# On the ionisation energy, electron affinity and minimum direct gap of sheets that contain lead

Calculated values of the ionisation energy, electron affinity and minimum direct gap are given below for 13 sheets that contain lead. They were obtained with LDA, using GPAW. The structures used here had previously been relaxed with rev-vdW-DF2.

```
crystal,form,ionisation energy (eV),electron affinity (eV),minimum direct gap (eV)
BaSn2PbF8,2 layers,6.172,2.31,3.880
PbCl2,single layer,7.225,4.35,3.356
CdPbBr4,single layer,6.834,3.85,3.297
PbHClO,single layer,6.000,2.79,3.214
PbSeO3,2 layers,6.187,3.09,3.147
SnPbBr4,single layer,6.755,4.62,2.562
PbBr2,"turned 180°, Br over a deeper Br",6.884,4.38,2.548
PbI2,4 layers,6.072,3.91,2.196
Sn2PbO3,2 layers,4.699,3.34,2.072
MgPbO2,4 layers,4.569,2.64,1.960
GePbPBr,2 layers,5.466,4.95,0.895
PbBi2Te4,"parallel, Te over Te",5.475,4.69,0.884
PbSe,4 layers,4.707,3.93,0.780
```

The minimum direct gap tends to be larger where the ionisation energy is higher. The tendency does not hold for PbBr2 and BaSn2PbF8. Here PbBr2 has the higher ionisation energy (6.884 eV, against 6.172 eV for BaSn2PbF8), but its minimum direct gap, 2.548 eV, is smaller than the 3.880 eV found for BaSn2PbF8.